To get a feel for how such data can be read, we start from a table of 6 crystals that contain niobium. Their refractive index at 589 nm and refractive index at 193 nm were calculated with TASK in VASP. It is important to know that the atomic positions and cell shapes came from an earlier relaxation with r2SCAN.

```
crystal                    refractive index at 589 nm  refractive index at 193 nm
CaNbO3 (R-3c)                                    0.31                        2.43
BaNbO3 (cubic perovskite)                        0.13                        2.36
SrNbO3 (R-3c)                                    0.14                        2.33
NbSnPb2O6 (P4/mmm)                               1.64                        2.13
Ba2HfNbO6 (P4/mmm)                               1.66                        1.97
Ba2NbSnO6 (Fm-3m)                                1.62                        1.64
```

If we sort the table by refractive index at 193 nm, CaNbO3 comes out on top with 2.43, and Ba2NbSnO6 sits at the bottom with 1.64. In most cases, the crystal with the higher refractive index at 193 nm of a pair is also the one whose refractive index at 589 nm is lower, so one property tends to fall as the other rises. The comparison of CaNbO3 with BaNbO3 goes against the trend. Although CaNbO3 has the higher refractive index at 193 nm of the two, 2.43 rather than 2.36, its refractive index at 589 nm is higher: 0.31 against 0.13.